We calculated the band gap and formation energy of 8 crystals of space group Fd-3m that contain sulfur with LDA, using VASP 6.6.1, and collected the results in the table below. The mean atomic mass is not a calculated result. It follows from the formula.

| crystal | band gap (eV) | formation energy (eV/atom) | mean atomic mass (u) |
|---|---|---|---|
| NaAu3S2 | 0.2 | -0.23 | 113.00 |
| FeNiS2 | 0.0 | -0.33 | 44.66 |
| NaAg3S2 | 1.0 | -0.38 | 68.45 |
| MnNiS2 | 0.0 | -0.38 | 44.44 |
| CdNiS2 | 0.0 | -0.41 | 58.81 |
| SnS2 | 0.9 | -0.51 | 60.94 |
| MgNiS2 | 0.0 | -0.83 | 36.78 |
| NaLi3S2 | 3.2 | -1.27 | 17.99 |

As a rule, a higher mean atomic mass comes with a higher formation energy here, with some exceptions. SnS2 and MnNiS2 run the other way. The mean atomic mass of SnS2, at 60.94 u, is higher than the 44.44 u of MnNiS2, yet the formation energy of SnS2 is lower, at -0.51 eV/atom against -0.38 eV/atom. The range of formation energy runs from -1.27 eV/atom for NaLi3S2 up to -0.23 eV/atom for NaAu3S2.